Formation energy, mean nearest-neighbour distance and minimum optical phonon frequency of crystals of space group Cm

The table lists formation energy, mean nearest-neighbour distance and minimum optical phonon frequency for 12 crystals of space group Cm, all calculated with SevenNet-0 in SevenNet 0.13.0.

```
crystal      formation energy (eV/atom)  mean nearest-neighbour distance (Å)  min. optical phonon at Γ (cm⁻¹)
Hf2GeSnO8                        -2.553                               1.9347                            -41.1
Zr2HfTiSi8                       -0.610                               2.5536                             92.8
Cd7HgS8                          -0.574                               2.5752                             30.9
TaNb2Al7Cu2                      -0.298                               2.6550                             75.8
Zr3GeO8                          -2.872                               2.0078                            -85.1
Al4In4P7N                        -0.362                               2.3251                             47.1
NiCu2Ag                           0.141                               2.5281                             83.8
NbW4Mo2                          -0.101                               2.7275                             47.7
Mg5SnO6                          -2.313                               2.0133                             79.0
Si5Sn7                            0.149                               2.5501                             25.0
HfSiN2O                          -1.842                               1.7722                            124.5
GeSnSb4Te8                       -0.093                               2.8682                            -58.4
```

Of all entries, Si5Sn7 shows the highest formation energy (0.149 eV/atom) and Zr3GeO8 the lowest (-2.872 eV/atom). In crystals whose mean nearest-neighbour distance is larger, the formation energy is mostly higher. The trend fails for Cd7HgS8 and NiCu2Ag. Although the mean nearest-neighbour distance of Cd7HgS8 is larger (2.5752 Å, against 2.5281 Å), its formation energy is lower, at -0.574 eV/atom against 0.141 eV/atom. The same happens with TaNb2Al7Cu2 against Si5Sn7. TaNb2Al7Cu2 shows the larger mean nearest-neighbour distance, 2.6550 Å to 2.5501 Å, while its formation energy of -0.298 eV/atom is lower than the 0.149 eV/atom of Si5Sn7. Taking only the 4 crystals that contain oxygen gives a mean formation energy of -2.395 eV/atom. All other entries give -0.218 eV/atom. Negative values in the phonon table stand for imaginary frequencies. These show that the structure is not stable in this form.